## Poisson's ratio, density and volume per atom for a set of crystals of two elements

The following 14 crystals of two elements are listed with their Poisson's ratio, density and volume per atom, as calculated with PBEsol in the program VASP 6.6.1.

```
crystal    structure  Poisson's ratio  density (g/cm³)  volume per atom (Å³)
WAs2            C2/m            0.258            11.04                16.735
In2Te3          Imm2            0.262             5.80                35.062
RuBi2           Pnnm            0.266            12.22                23.510
BaPd2    cubic Laves            0.343             9.44                20.538
PdRu           P-3m1            0.339            12.37                13.929
ZrW2     cubic Laves            0.325            13.98                18.168
MoB3            R-3m            0.179             5.89                 9.050
Ti3N2           R-3m            0.302             5.21                10.943
Na2Li           Cmcm            0.376             0.95                30.875
PtSe2           Pa-3            0.366            10.13                19.290
Te5Se             P1            0.239             6.49                30.589
InAs     zinc blende            0.294             5.58                28.251
RuB2            Fddd            0.245             7.75                 8.763
MnAl2       fluorite            0.336             3.62                16.643
```

The Poisson's ratio ranges from 0.179 for MoB3 to 0.376 for Na2Li. In this table, the Poisson's ratio and the volume per atom show no clear relation to each other. Although their Poisson's ratio is almost identical, at 0.258 for WAs2 and 0.262 for In2Te3, the two differ clearly in volume per atom, with 16.735 Å³ and 35.062 Å³.